The values in the following table, the density, mean nearest-neighbour distance and band gap of 6 crystals that contain tin, were obtained from PBE0 calculations in the unnamed code.

| crystal | density (g/cm³) | mean nearest-neighbour distance (Å) | band gap (eV) |
|---|---|---|---|
| Sn5PbTe6 (C2/m) | 6.66 | 3.17 | 0.97 |
| CaSnO3 (R-3) | 5.15 | 2.10 | 5.59 |
| SnO2 (I4_1/amd) | 6.17 | 2.05 | 4.20 |
| TiSn3O8 (C222) | 5.66 | 1.99 | 5.27 |
| TiSnO4 (I-4m2) | 5.10 | 1.98 | 4.78 |
| Ti3SnO8 (C222) | 4.53 | 1.93 | 4.81 |

The mean nearest-neighbour distance and the density largely go together: a larger mean nearest-neighbour distance usually comes with a higher density. CaSnO3 and SnO2 provide a counterexample. The mean nearest-neighbour distance of CaSnO3 is larger (2.10 Å against 2.05 Å), but the density of CaSnO3 is lower (5.15 g/cm³ against 6.17 g/cm³).